Maximum atomic spin moments of crystals that contain manganese, as calculated

What you see in the table are the maximum atomic spin moments of 10 crystals that contain manganese, calculated with r2SCAN using VASP 6.6.1. These calculations use structures that were relaxed with a different method, PBE+U. Unlike the other columns, the mean atomic mass is fixed by the formula alone.

```
crystal               mean atomic mass (u)  max. spin moment of an atom (μB)
Mn2ZnGe2O7 (P-42_1m)                    36                              4.59
MgMn4O5 (P3m1)                          32                              4.48
LiMn2SbO6 (P4mm)                        33                              2.84
KMn11O17 (R3m)                          32                              4.43
MnTl4Fe3O8 (C2/m)                       73                              4.09
BaMn2Sb2O8 (R-3)                        48                              4.49
CaMn4Zn3O12 (Im-3)                      32                              2.88
SrMgMnF6 (P-31c)                        31                              4.62
Rb3MnF6 (P-1)                           43                              3.74
Y3Mn4BiO14 (R-3m)                       42                              2.98
```

If you scan the maximum atomic spin moment column, the top value belongs to SrMgMnF6 with 4.62 μB and the bottom value to LiMn2SbO6 with 2.84 μB. If you look for a relation between the mean atomic mass and the maximum atomic spin moment here, you won't find a clear one.